Table of effective electron mass, formation energy and effective hole mass for crystals of space group Imm2

For 7 crystals of space group Imm2, the effective electron mass, formation energy and effective hole mass were calculated with rev-vdW-DF2 using Quantum ESPRESSO 7.5. The results are given in the table. The mean atomic mass is not a calculated result but follows directly from the chemical formula.

| crystal | electron mass (mₑ) | formation energy (eV/atom) | hole mass (mₑ) | mean atomic mass (u) |
|---|---|---|---|---|
| MoTeSe | 0.56 | -0.44 | 1.4 | 100.84 |
| WMo3Se2S6 | 0.67 | -0.92 | 0.8 | 68.50 |
| Ge4SeS3 | 0.26 | -0.33 | 0.1 | 58.21 |
| VReMo2S8 | 0.71 | -1.00 | 0.9 | 57.13 |
| AlB3SbN3 | 0.56 | -0.44 | 0.5 | 27.90 |
| AlB3AsN3 | 0.57 | -0.70 | 0.5 | 22.04 |
| AlB3PN3 | 0.55 | -0.83 | 0.6 | 16.55 |

With 0.71 mₑ, the effective electron mass of VReMo2S8 is the largest in the set. With 0.26 mₑ, that of Ge4SeS3 is the smallest. The formation energy tends to decrease as the effective electron mass increases: crystals whose effective electron mass is larger mostly have a lower formation energy. MoTeSe and AlB3PN3 do not follow this trend. MoTeSe has the larger effective electron mass (0.56 mₑ against 0.55 mₑ), but its formation energy is higher (-0.44 eV/atom against -0.83 eV/atom). Descending the group in the series AlB3PN3 0.55 mₑ, AlB3AsN3 0.57 mₑ, AlB3SbN3 0.56 mₑ does not change the effective electron mass in a consistent direction. The 3 crystals that contain molybdenum have a mean effective electron mass of 0.65 mₑ, compared with 0.48 mₑ for the others.